# Calculated minimum optical phonon frequency and mean nearest-neighbour distance for crystals of space group Pm

The table below lists the minimum optical phonon frequency and mean nearest-neighbour distance of 11 crystals of space group Pm, all calculated with SevenNet-l3i5+D3(BJ) in SevenNet.

```json
[
  {"crystal": "W3MoTe2Se6", "min. optical phonon at Γ (cm⁻¹)": 14, "mean nearest-neighbour distance (Å)": 2.5684},
  {"crystal": "In4Se3S", "min. optical phonon at Γ (cm⁻¹)": 32, "mean nearest-neighbour distance (Å)": 2.6103},
  {"crystal": "GaInSe2", "min. optical phonon at Γ (cm⁻¹)": 34, "mean nearest-neighbour distance (Å)": 2.5274},
  {"crystal": "Bi2Sb2Te5Se", "min. optical phonon at Γ (cm⁻¹)": 39, "mean nearest-neighbour distance (Å)": 2.9580},
  {"crystal": "BiSb3Te4Se2", "min. optical phonon at Γ (cm⁻¹)": 40, "mean nearest-neighbour distance (Å)": 2.9472},
  {"crystal": "La2In2N3F3", "min. optical phonon at Γ (cm⁻¹)": 50, "mean nearest-neighbour distance (Å)": 2.2235},
  {"crystal": "La2Sc2N3F3", "min. optical phonon at Γ (cm⁻¹)": 57, "mean nearest-neighbour distance (Å)": 2.2210},
  {"crystal": "ZrSi4GeN8", "min. optical phonon at Γ (cm⁻¹)": 59, "mean nearest-neighbour distance (Å)": 1.7613},
  {"crystal": "Ge3Sn3N8", "min. optical phonon at Γ (cm⁻¹)": 62, "mean nearest-neighbour distance (Å)": 1.9020},
  {"crystal": "PtSnSe2S2", "min. optical phonon at Γ (cm⁻¹)": 71, "mean nearest-neighbour distance (Å)": 2.4877},
  {"crystal": "Si2GeSnO8", "min. optical phonon at Γ (cm⁻¹)": 149, "mean nearest-neighbour distance (Å)": 1.8394}
]
```

The minimum optical phonon frequencies range from 14 cm⁻¹ for W3MoTe2Se6 to 149 cm⁻¹ for Si2GeSnO8. A larger mean nearest-neighbour distance usually goes with a lower minimum optical phonon frequency in this table. One departure concerns Bi2Sb2Te5Se and W3MoTe2Se6. The mean nearest-neighbour distance is 2.9580 Å for Bi2Sb2Te5Se and 2.5684 Å for W3MoTe2Se6, while the minimum optical phonon frequency is 39 cm⁻¹ and 14 cm⁻¹ respectively, so the minimum optical phonon frequency of Bi2Sb2Te5Se is higher despite the larger mean nearest-neighbour distance. The 3 crystals that contain tin have a mean minimum optical phonon frequency of 94 cm⁻¹, compared with 41 cm⁻¹ for the others.